# Computed band gaps for crystals of space group I-4

I computed the band gaps for 7 crystals of space group I-4 with TASK, using VASP, and collect the results in the following table. The geometries come from a prior relaxation with HSE06. The mean atomic mass is not a result of my calculations. It follows directly from the formula.

| crystal | mean atomic mass (u) | band gap (eV) |
|---|---|---|
| MgBeGe2P4 | 37.8 | 1.82 |
| BeCdSi2As4 | 59.7 | 1.94 |
| ZnCdSi2As4 | 66.7 | 1.96 |
| GaInCu2S4 | 55.0 | 1.39 |
| ZnAg2SnS4 | 66.0 | 1.66 |
| Al2CuAuSe4 | 78.8 | 1.72 |
| ZnAlGaSiAs4 | 61.2 | 2.21 |

The mean atomic mass and the band gap do not appear to be related in any clear way here. In this table ZnAlGaSiAs4 has the largest band gap, 2.21 eV, and GaInCu2S4 the smallest, 1.39 eV.